The table below lists the effective hole mass and formation energy of 9 crystals that contain arsenic, all calculated with PBEsol in VASP.

```
crystal	structure	hole mass (mₑ)	formation energy (eV/atom)
Al2Ga3As2P3	R3m	0.2	-0.4178
Al2GaIn3As6	P-4m2	0.1	-0.2788
SrCdAsF	P4/nmm	0.3	-1.8497
Cs3As5O9	P31m	1.7	-1.4897
Mg2As2O7	C2/m	1.3	-1.9335
Cs4AsF	R-3m	1.3	-0.9691
Al8As5P3	Amm2	0.3	-0.4823
GaB3As4	P-43m	0.2	0.0751
NbAsO4	Pnna	2.7	-2.1091
```

No crystal here goes above the effective hole mass of NbAsO4, which is 2.7 mₑ, or below that of Al2GaIn3As6, which is 0.1 mₑ. The effective hole mass and the formation energy mostly pull in opposite directions here: a larger effective hole mass usually comes with a lower formation energy. Not every crystal fits, though. Cs4AsF has a larger effective hole mass than SrCdAsF (1.3 mₑ against 0.3 mₑ), yet a higher formation energy (-0.9691 eV/atom against -1.8497 eV/atom). Taking the 3 crystals that contain oxygen on their own, their effective hole mass averages 1.9 mₑ. For the remaining crystals the mean is 0.4 mₑ. A calculation of this kind cannot tell us whether a crystal can be made, and some of the crystals listed here exist only on paper.